Listed below are the maximum atomic spin moments of 7 crystals that contain boron, as calculated with r2SCAN in VASP 6.6.1. The crystal structures had previously been relaxed with PBE+U. The mean atomic mass is not a result of the calculations but follows directly from the chemical formula. Whether all of these crystals can be made is not shown by calculations of this kind, and several exist only on paper.

| crystal | structure | max. spin moment of an atom (μB) | mean atomic mass (u) |
|---|---|---|---|
| Mg3MnB2O8 | Pmc2_1 | 3.0 | 20 |
| SrNiBO4 | Ccc2 | 1.9 | 32 |
| Li3CrB2O6 | P2_1/c | 2.9 | 16 |
| V2CdB2O7 | R-3c | 1.8 | 29 |
| Cs3V3B2O12 | P-62m | 0.0 | 38 |
| Sr2MnB6O12 | R-3 | 4.6 | 23 |
| ScCoBO4 | Pmc2_1 | 2.7 | 26 |

Crystals with a larger maximum atomic spin moment tend to have a lower mean atomic mass. Counter to the trend, Sr2MnB6O12 shows a mean atomic mass of 23 u, which is higher than the 16 u found for Li3CrB2O6, even though Sr2MnB6O12 has the larger maximum atomic spin moment (4.6 μB against 2.9 μB). Values of the maximum atomic spin moment range from 0.0 μB for Cs3V3B2O12 to 4.6 μB for Sr2MnB6O12.